## Fermi velocity, Young's modulus and lattice parameter a of crystals of the CsCl type

The table below lists Fermi velocity, Young's modulus and lattice parameter a for 6 crystals of the CsCl type. All values were calculated with r2SCAN+rVV10 in the unnamed code.

| crystal | mean Fermi velocity (×10⁵ m/s) | Young's modulus (GPa) | a (Å) |
|---|---|---|---|
| AlIr | 4.3 | 295.90 | 2.99 |
| AlRu | 5.9 | 308.27 | 2.98 |
| TiCo | 4.1 | 231.04 | 2.98 |
| InNi | 7.6 | 128.87 | 3.10 |
| AlRh | 5.7 | 280.22 | 2.97 |
| AlNi | 7.1 | 220.45 | 2.86 |

InNi comes out with the largest lattice parameter a, 3.10 Å. At the other end is AlNi, with 2.86 Å. There is no clear link between Young's modulus and lattice parameter a among these crystals.